Worked example: minimum direct gap and density of crystals of space group Pmmm

Here the minimum direct gap and density of 9 crystals of space group Pmmm are shown. Each value was calculated in SIESTA 5.4.2, with LDA as the method.

| crystal | minimum direct gap (eV) | density (g/cm³) |
|---|---|---|
| NaZnHI2 | 1.030 | 4.928 |
| ZrSiGe2O8 | 1.249 | 5.521 |
| SiGe2SnO8 | 1.292 | 6.008 |
| NaZnHBr2 | 2.313 | 4.428 |
| NaZnHCl2 | 3.296 | 3.302 |
| Mg3ZnO4 | 3.727 | 4.564 |
| Si3GeO8 | 3.865 | 4.861 |
| RbMgHBr2 | 3.902 | 3.889 |
| KMgHBr2 | 4.343 | 3.399 |

In general, the minimum direct gap tends to be smaller where the density is higher. This is a tendency, not a strict rule. An exception to this tendency is formed by SiGe2SnO8 and NaZnHI2. The density of SiGe2SnO8 is higher (6.008 g/cm³ against 4.928 g/cm³), yet its minimum direct gap (1.292 eV) is larger than that of NaZnHI2 (1.030 eV). A further exception is found for Si3GeO8 and NaZnHBr2. The higher density is held by Si3GeO8 (4.861 g/cm³ against 4.428 g/cm³), yet its minimum direct gap is larger: 3.865 eV compared with 2.313 eV for NaZnHBr2. For SiGe2SnO8, the density is highest in the table, at 6.008 g/cm³. For NaZnHCl2, it is lowest, at 3.302 g/cm³. If NaZnHI2 is compared with Si3GeO8, almost equal values of density are found, 4.928 g/cm³ and 4.861 g/cm³. The minimum direct gap is clearly different, though: 1.030 eV and 3.865 eV. The series NaZnHCl2 3.302 g/cm³, NaZnHBr2 4.428 g/cm³, NaZnHI2 4.928 g/cm³ shows what happens when one element is moved down its group of the periodic table: the density increases at every step.